# Volume per atom and formation energy for a set of crystals of space group Cmc2_1

Below are the volume per atom and formation energy for 13 crystals of space group Cmc2_1, calculated with PBE+U as implemented in VASP 6.6.1.

```
crystal,volume per atom (Å³),formation energy (eV/atom)
Eu2Rh3Pb5,24.7,-0.304
SrTa2Fe2O9,14.8,-2.801
EuNb2Bi2O9,14.5,-2.681
SrCo4BiO7,14.3,-1.630
Na2MnOF4,14.2,-2.587
Cd2FeAsO6,13.9,-1.495
CaV2Pb2O7,13.8,-2.326
SrNb2Co2O9,13.2,-2.424
ZnFeMo3O8,12.4,-1.863
Ca2MgV2O7,11.5,-2.870
Ca2MgCr2O7,11.2,-2.624
Cr3Ni2O8,10.7,-1.770
V3MnNi2O9,10.6,-1.977
```

The volume per atom spans from 10.6 Å³ for V3MnNi2O9 up to 24.7 Å³ for Eu2Rh3Pb5. The volume per atom does not follow the formation energy in any clear way in this set.